**The linear thermal expansion coefficient at 300 K, entropy at 298 K, Debye temperature and longitudinal speed of sound of crystals of space group Fm-3m from calculation**

The table that follows gives calculated values of linear thermal expansion coefficient at 300 K, entropy at 298 K, Debye temperature and longitudinal speed of sound for 13 crystals of space group Fm-3m. All calculations were run in VASP with PBEsol.

```
crystal,linear thermal expansion at 300 K (×10⁻⁶/K),entropy at 298 K (J/(K·mol of atoms)),elastic Debye temperature (K),longitudinal speed of sound (km/s)
KW3,10.98,42,258.6,4.2
CrW3,4.98,31,393.4,5.4
Cu6AuPd,12.98,34,345.1,4.8
Ba2ZnWO6,10.78,25,399.6,5.4
NaTl2RhF6,33.52,35,229.2,3.3
Cs2NaInF6,30.51,34,263.0,3.7
VCr3,6.21,22,566.3,7.4
NbV3,8.31,32,280.7,5.6
TaNb3,7.11,37,260.0,4.8
Sc6InSnB2,9.08,29,477.0,6.3
TaNbIr6,5.85,34,454.3,5.7
Ba2ZnMoO6,11.26,24,432.8,5.8
VW3,4.68,30,374.9,5.3
```

Broadly speaking, Debye temperature and longitudinal speed of sound move together: the crystals whose Debye temperature is higher mostly show a higher longitudinal speed of sound. A comparison of VW3 with NbV3 runs the other way. With 374.9 K against 280.7 K, the Debye temperature of VW3 is higher, while its longitudinal speed of sound, 5.3 km/s against 5.6 km/s, is lower. The longitudinal speed of sound ranges from 3.3 km/s for NaTl2RhF6 to 7.4 km/s for VCr3.